The table below lists the change in volume per atom, distance to the site's neighbours and density of states near the Fermi level of 10 point defects in crystals that contain aluminium, all calculated with PBE in VASP.

```json
[
  {"crystal": "Al2NiCu2Ag", "crystal structure": "P4mm", "defect": "Li-doped, cell of 24 atoms", "change in volume (%)": 0.69, "mean distance to neighbours (Å)": 2.5706, "DOS within 0.4 eV of the Fermi level (states/eV per atom)": 0.29},
  {"crystal": "CrAl5", "crystal structure": "P6_322", "defect": "Mn-doped, cell of 36 atoms", "change in volume (%)": -0.24, "mean distance to neighbours (Å)": 2.7426, "DOS within 0.4 eV of the Fermi level (states/eV per atom)": 0.32},
  {"crystal": "Al3Cu2", "crystal structure": "P-3m1", "defect": "5.56% Sn", "change in volume (%)": 2.56, "mean distance to neighbours (Å)": 2.8611, "DOS within 0.4 eV of the Fermi level (states/eV per atom)": 0.31},
  {"crystal": "NbAl6Mo", "crystal structure": "P4/mmm", "defect": "Sn-doped, cell of 32 atoms", "change in volume (%)": 1.71, "mean distance to neighbours (Å)": 2.8865, "DOS within 0.4 eV of the Fermi level (states/eV per atom)": 0.38},
  {"crystal": "TiTaAl6", "crystal structure": "P4/mmm", "defect": "Sn-doped, cell of 32 atoms", "change in volume (%)": 1.55, "mean distance to neighbours (Å)": 2.9042, "DOS within 0.4 eV of the Fermi level (states/eV per atom)": 0.30},
  {"crystal": "HfAl3", "crystal structure": "I4/mmm", "defect": "12.5% Zr", "change in volume (%)": 0.22, "mean distance to neighbours (Å)": 2.9099, "DOS within 0.4 eV of the Fermi level (states/eV per atom)": 0.28},
  {"crystal": "Al8Cu3Ir", "crystal structure": "C222", "defect": "12.5% Zn", "change in volume (%)": 0.00, "mean distance to neighbours (Å)": 2.9618, "DOS within 0.4 eV of the Fermi level (states/eV per atom)": 0.38},
  {"crystal": "Hf4AlInC2", "crystal structure": "P-6m2", "defect": "Cd-doped, cell of 32 atoms", "change in volume (%)": 0.07, "mean distance to neighbours (Å)": 3.2286, "DOS within 0.4 eV of the Fermi level (states/eV per atom)": 0.34},
  {"crystal": "Al5Ga2", "crystal structure": "R-3m", "defect": "20% Pb", "change in volume (%)": 17.82, "mean distance to neighbours (Å)": 3.2526, "DOS within 0.4 eV of the Fermi level (states/eV per atom)": 0.43},
  {"crystal": "Ca4AlBi", "crystal structure": "P4mm", "defect": "Na-doped, cell of 24 atoms", "change in volume (%)": 0.73, "mean distance to neighbours (Å)": 3.5526, "DOS within 0.4 eV of the Fermi level (states/eV per atom)": 0.62}
]
```

As a broad tendency, the crystals with the larger distance to the site's neighbours are also those with the higher density of states near the Fermi level, but the tendency admits exceptions. Compare HfAl3 with 12.5% Zr with Mn-doped CrAl5. The distance to the site's neighbours is 2.9099 Å for HfAl3 with 12.5% Zr and 2.7426 Å for Mn-doped CrAl5, so that of HfAl3 with 12.5% Zr is larger. Even so, the density of states near the Fermi level of HfAl3 with 12.5% Zr, 0.28 states/eV per atom, is lower than that of Mn-doped CrAl5, 0.32 states/eV per atom. Taking the 3 crystals that contain copper on their own, we find a mean distance to the site's neighbours of 2.7978 Å. For the remaining crystals the mean is 3.0681 Å.